# Minimum direct gaps of crystals that contain tantalum

The table below lists the minimum direct gaps of 14 crystals that contain tantalum, which we calculate with PBE in GPAW 26.7.0. All structures come from a prior relaxation with PBEsol. The mean atomic mass needs no calculation, since the formula fixes it.

```
crystal             minimum direct gap (eV)  mean atomic mass (u)
TaPb2SbO6 (Amm2)                       1.05                 81.31
Ba2TaAlO6 (P4/mmm)                     1.35                 57.86
TaPb2AsO6 (Amm2)                       1.48                 76.63
TaCu3Te3Se (R3m)                       1.62                104.17
TaNbO5 (Pm)                            2.18                 50.55
TaCu3S4 (P-43m)                        2.38                 62.48
TaAlO4 (I-4m2)                         2.56                 45.32
TaNbO5 (Pmc2_1)                        2.72                 50.55
TaNbAl2O8 (Pnc2)                       3.08                 37.98
NaLiTa2O6 (R32)                        3.11                 48.78
LuTaSi2O8 (I-4m2)                      3.74                 45.01
LiTaO3 (Cmcm)                          3.80                 47.18
ScTa2AlO8 (P2)                         3.85                 46.82
TaAlO4 (C2/m)                          4.45                 45.32
```

- At the top of the range for minimum direct gap stands TaAlO4 (C2/m) with 4.45 eV. At the bottom stands TaPb2SbO6 with 1.05 eV.
- The table shows a tendency for minimum direct gap to fall where mean atomic mass rises.
- The tendency does not hold for ScTa2AlO8 and TaNbAl2O8. With 46.82 u against 37.98 u, ScTa2AlO8 has the higher mean atomic mass, yet its minimum direct gap (3.85 eV) is larger than that of TaNbAl2O8 (3.08 eV).